# Summary of density of states near the Fermi level, degree of spin polarisation near the Fermi level and maximum atomic spin moment for elemental crystals

Listed are 12 elemental crystals with their density of states near the Fermi level, degree of spin polarisation near the Fermi level and maximum atomic spin moment, as calculated by PBEsol in FLEUR.

```
crystal        DOS within 0.2 eV of the Fermi level (states/eV per atom)  degree of spin polarisation (%)  max. spin moment of an atom (μB)
Dy (R-3m)                                                           14.1                            91.08                               4.7
Co (P6_3/mmc)                                                        0.9                            63.95                               1.7
Pr (hcp)                                                             6.0                            69.98                               1.8
Ni (I4/mmm)                                                          1.4                            66.42                               0.6
Mn (bcc)                                                             2.0                            37.84                               0.7
Nd (hcp)                                                             5.8                            85.46                               3.6
Co (Fd-3m)                                                           1.2                            73.76                               1.8
Co (fcc)                                                             1.1                            73.15                               1.7
Ni (bcc)                                                             1.7                            58.83                               0.5
Dy (hcp)                                                            14.4                            89.54                               4.7
Co (hcp)                                                             0.8                            61.09                               1.6
Tb (hcp)                                                             6.4                            74.43                               5.9
```

A higher degree of spin polarisation near the Fermi level mostly goes with a larger maximum atomic spin moment. The tendency does not hold for Ni (I4/mmm) compared with Co (hcp). With degree of spin polarisation near the Fermi level values of 66.42 % and 61.09 %, their maximum atomic spin moments are 0.6 μB and 1.6 μB, so the maximum atomic spin moment of Ni (I4/mmm) is smaller. Co (Fd-3m) and Tb have nearly the same degree of spin polarisation near the Fermi level (73.76 % and 74.43 %) but clearly different values of the maximum atomic spin moment (1.8 μB and 5.9 μB).